# Calculated ionisation energy, band gap and electron affinity of sheets that contain hafnium

This table lists the ionisation energy, band gap and electron affinity of 6 sheets that contain hafnium. All values were calculated with revPBE in GPAW 26.7.0. The crystal structures were relaxed beforehand, with PBEsol.

| crystal | ionisation energy (eV) | band gap (eV) | electron affinity (eV) |
|---|---|---|---|
| HfSn2S6 | 6.74 | 1.109 | 5.6 |
| HfSnO4 | 8.08 | 2.828 | 5.3 |
| ZrHfS4 | 6.28 | 1.135 | 5.1 |
| HfS2 | 6.23 | 1.160 | 5.1 |
| HfSe2 | 5.30 | 0.445 | 4.9 |
| HfO2 | 7.94 | 4.957 | 3.0 |

There is a trend here. As the ionisation energy goes up, the band gap tends to go up too. Expect some exceptions. The trend does not hold for every pair. Compare HfSn2S6 with HfS2. The ionisation energy of HfSn2S6 is 6.74 eV, that of HfS2 is 6.23 eV. But the band gap of HfSn2S6 is smaller, at 1.109 eV against 1.160 eV.